Here we compare minimum direct gaps for 10 crystals that contain germanium. The values come from calculations with PBEsol, run in GPAW 26.7.0. The mean atomic mass is not a calculated result. It follows from the formula.

\begin{tabular}{lrr}
\hline
crystal & mean atomic mass (u) & minimum direct gap (eV) \\
\hline
SiGe5 (P2/m) & 65.21 & 0.398 \\
Ca4SiGe (P4/mmm) & 43.50 & 0.452 \\
SiGe (Pmna) & 50.36 & 0.472 \\
RbGeI2Br (Cm) & 98.36 & 0.724 \\
Hf2SiGe3N8 (Cm) & 51.07 & 1.246 \\
SiGeSn2O8 (P3m1) & 38.84 & 1.796 \\
Ti3GeO8 (Pm) & 28.69 & 3.095 \\
Ca2GeO4 (P-3m1) & 30.97 & 3.635 \\
SiGeO4 (C2/c) & 27.45 & 4.130 \\
Zr2SiGeO8 (P3) & 34.26 & 4.725 \\
\hline
\end{tabular}

Compare the two ends. Zr2SiGeO8 shows the largest minimum direct gap, 4.725 eV. SiGe5 shows the smallest minimum direct gap, 0.398 eV. Crystals with a larger minimum direct gap mostly have a lower mean atomic mass. The trend is not strict. One exception is RbGeI2Br compared with Ca4SiGe. The minimum direct gap of RbGeI2Br is larger (0.724 eV against 0.452 eV). Its mean atomic mass, 98.36 u, is still higher than the 43.50 u of Ca4SiGe. A mean minimum direct gap of 3.476 eV holds for the 5 crystals that contain oxygen. The remaining crystals average 0.658 eV.